Outward shift of the neighbours and maximum atomic spin moment computed for magnesium vacancies

This table holds outward shift of the neighbours and maximum atomic spin moment for 18 magnesium vacancies, each obtained from r2SCAN calculations run in the unnamed code.

```
crystal      crystal structure                                      defect  mean outward shift of neighbours (Å)  max. spin moment of an atom (μB)
MgCdSiSnO6                  R3                Mg vacancy, cell of 69 atoms                                 0.119                             0.120
Sr2MgWO6                  I4/m                Mg vacancy, cell of 39 atoms                                 0.063                             0.182
RbMgF3        cubic perovskite                Mg vacancy, cell of 39 atoms                                 0.131                             0.212
Mg7ZnO8                   Cmmm  Mg vacancy (site 3 of 4), cell of 63 atoms                                 0.159                             0.220
Mg3Zn2O5                  R-3m  Mg vacancy (site 2 of 2), cell of 39 atoms                                 0.134                             0.286
KMgScN2                  P-4m2                Mg vacancy, cell of 39 atoms                                 0.164                             0.297
Mg3BN3                  P4/mmm  Mg vacancy (4-fold site), cell of 55 atoms                                 0.090                             0.313
Mg2ZnHgO4                 Amm2                Mg vacancy, cell of 31 atoms                                 0.242                             0.332
Mg2HfGeO6                   R3  Mg vacancy (site 2 of 2), cell of 39 atoms                                 0.111                             0.337
Mg4ZnCdO6                   Pm  Mg vacancy (site 2 of 4), cell of 23 atoms                                 0.136                             0.388
MgS                     P6_3mc  Mg vacancy (site 3 of 4), cell of 63 atoms                                 0.220                             0.412
MgAl2O4                 spinel                Mg vacancy, cell of 27 atoms                                 0.109                             0.423
MgIn2O4                 spinel                Mg vacancy, cell of 27 atoms                                 0.183                             0.458
Mg2BiSb3O12               Cmm2  Mg vacancy (site 1 of 2), cell of 35 atoms                                 0.054                             0.464
Mg2ZnCdO4                   Cm  Mg vacancy (site 2 of 2), cell of 31 atoms                                 0.412                             0.479
MgO                   wurtzite                Mg vacancy, cell of 47 atoms                                 0.216                             0.481
MgGaInO4                   R3m                Mg vacancy, cell of 27 atoms                                 0.151                             0.482
MgCuO3                     R-3                Mg vacancy, cell of 39 atoms                                 0.050                             0.852
```

Of all entries, the Mg vacancy in Mg2ZnCdO4 reaches the largest outward shift of the neighbours (0.412 Å), while the Mg vacancy in MgCuO3 has the smallest (0.050 Å). No clear relation between maximum atomic spin moment and outward shift of the neighbours appears in this table.